**Crystals of three elements: elastic constant C11 and transverse speed of sound**

This table contains 12 crystals of three elements together with their elastic constant C11 and transverse speed of sound, each calculated with PBEsol as implemented in VASP.

```
crystal      structure  C11 (GPa)  transverse speed of sound (km/s)
Hf2SeN2          P-3m1     295.02                              2.89
TiCoSb    half-Heusler     286.14                              3.26
Ta2Hg2O7         Fd-3m     260.19                              2.75
Al4P3N             R3m     152.89                              4.20
Al3CuAg           P3m1     151.99                              2.31
SrCa2N2          P-3m1     126.73                              2.92
Y3Mg2Sn          P-3m1     111.14                              2.47
Sn3Te2S          P-3m1      90.40                              2.19
BaLi2Se2        I4/mmm      89.31                              2.32
In2BSb3          I-4m2      77.20                              1.93
In2BiAs          I-42d      61.75                              1.73
MgSO4              I-4      28.08                              2.01
```

The transverse speed of sound ranges from 1.73 km/s for In2BiAs to 4.20 km/s for Al4P3N. The transverse speed of sound tends to increase with the elastic constant C11: crystals whose elastic constant C11 is higher mostly have a higher transverse speed of sound. Compared with Al4P3N, Hf2SeN2 has a higher elastic constant C11 (295.02 GPa against 152.89 GPa) and nevertheless a lower transverse speed of sound (2.89 km/s against 4.20 km/s). For Al4P3N and Al3CuAg, the elastic constant C11 differs only slightly (152.89 GPa against 151.99 GPa), whereas the transverse speed of sound differs considerably (4.20 km/s against 2.31 km/s). The 3 crystals that contain nitrogen have a mean transverse speed of sound of 3.34 km/s, compared with 2.33 km/s for the others.